### Data set on crystals of space group P4mm that contain tellurium: elastic constant C33, formation energy and elastic constant C11

Calculated values of elastic constant C33, formation energy and elastic constant C11 are given for 6 crystals of space group P4mm that contain tellurium. All calculations were carried out in UPET 0.3.1 at the PET-OMat-S level.

| crystal | C33 (GPa) | formation energy (eV/atom) | C11 (GPa) |
|---|---|---|---|
| ScNbGe2Te2 | 105.7 | −0.59 | 135.2 |
| SrHfSb2Te2 | 74.8 | −0.73 | 72.8 |
| ScTaGe2Te2 | 118.2 | −0.52 | 138.3 |
| LaSmSb2Te2 | 90.8 | −1.22 | 95.1 |
| Cu3TeSe | 101.5 | −0.09 | 113.2 |
| LaCeSb2Te2 | 82.8 | −1.23 | 95.8 |

The formation energies roughly follow the elastic constants C33, with the higher formation energies found mostly among the crystals of higher elastic constant C33. This does not hold for ScNbGe2Te2 compared with Cu3TeSe. With a higher elastic constant C33, 105.7 GPa versus 101.5 GPa, ScNbGe2Te2 nonetheless has a lower formation energy, −0.59 eV/atom versus −0.09 eV/atom. Separating the 3 crystals that contain antimony from the others gives mean formation energies of −1.06 eV/atom and −0.40 eV/atom, respectively.